Computed elastic constant C44, mean nearest-neighbour distance, Poisson's ratio and lattice thermal conductivity at 300 K for a set of crystals that contain zinc

This table gives elastic constant C44, mean nearest-neighbour distance, Poisson's ratio and lattice thermal conductivity at 300 K for 7 crystals that contain zinc. The values are not measured. They were calculated with PET-MAD-S 1.6, using UPET.

```
crystal               C44 (GPa)  mean nearest-neighbour distance (Å)  Poisson's ratio  lattice thermal conductivity at 300 K (W/(m K))
Zn3Hg3Se2S4 (P3m1)         16.8                                 2.44             0.35                                             1.27
CdZnS2 (P-4m2)             32.2                                 2.40             0.35                                            13.46
Mg3Zn3Se2S4 (P3m1)         20.1                                 2.40             0.33                                            12.40
Zn5Cd2Se7 (R3m)            19.7                                 2.48             0.31                                             6.03
ZnS (wurtzite)             27.9                                 2.33             0.31                                            40.25
Zn3Be2SeS4 (I-4m2)         58.1                                 2.25             0.27                                            24.94
LiZnP (half-Heusler)       61.0                                 2.47             0.17                                             9.49
```

The highest elastic constant C44 in the table belongs to LiZnP (61.0 GPa), and the lowest to Zn3Hg3Se2S4 (16.8 GPa). When the crystals are compared by elastic constant C44, those with a higher elastic constant C44 mostly have a lower Poisson's ratio. Compare CdZnS2 and Zn5Cd2Se7. CdZnS2 has the higher elastic constant C44, 32.2 GPa against 19.7 GPa. Its Poisson's ratio, however, is higher: 0.35 against 0.31.